# Values of effective electron mass, volume per atom and minimum direct gap in crystals that contain oxygen

What follows is a table of effective electron mass, volume per atom and minimum direct gap for 16 crystals that contain oxygen, computed with r2SCAN in VASP 6.6.1. The mean atomic mass is not a result of the calculations. It follows directly from the formula.

| crystal | mean atomic mass (u) | electron mass (mₑ) | volume per atom (Å³) | minimum direct gap (eV) |
|---|---|---|---|---|
| SiO2 (Fddd) | 20.0 | 0.52 | 13.655 | 6.40 |
| TiO2 (P3_221) | 26.6 | 1.21 | 19.773 | 3.96 |
| Si2GeSnO8 (Cmm2) | 31.3 | 0.33 | 9.201 | 3.29 |
| SrZrAl2O6 (I-42m) | 32.9 | 1.22 | 10.142 | 3.24 |
| SnSiO4 (I-4) | 35.1 | 0.59 | 17.880 | 4.18 |
| LuScAl2O6 (I-42m) | 37.0 | 1.16 | 9.585 | 3.46 |
| Ge3SnO8 (C2/m) | 38.7 | 0.24 | 10.006 | 2.04 |
| ZnAlInO4 (Imma) | 38.7 | 0.28 | 11.097 | 2.78 |
| BaCO3 (R3m) | 39.5 | 0.99 | 15.175 | 5.30 |
| GaInO3 (R-3) | 46.5 | 0.21 | 11.201 | 2.55 |
| LuBO3 (R-3c) | 46.8 | 0.47 | 11.339 | 6.08 |
| BaCaSnO4 (Cmc2_1) | 51.4 | 0.43 | 15.174 | 3.46 |
| HfZn2SnO6 (R3) | 52.4 | 0.31 | 11.400 | 3.38 |
| CaPbO3 (I4/mcm) | 59.1 | 0.20 | 14.113 | 0.51 |
| Ba3SrSn2O8 (Amm2) | 61.8 | 0.39 | 16.097 | 3.44 |
| HfPbO3 (P4mm) | 86.7 | 0.32 | 14.139 | 3.08 |

There is a tendency for a larger minimum direct gap to go with a larger effective electron mass. It is a tendency, not a strict rule. An example that does not fit is LuBO3, whose minimum direct gap of 6.08 eV is larger than the 3.24 eV of SrZrAl2O6, while its effective electron mass, at 0.47 mₑ, is smaller than the 1.22 mₑ of SrZrAl2O6.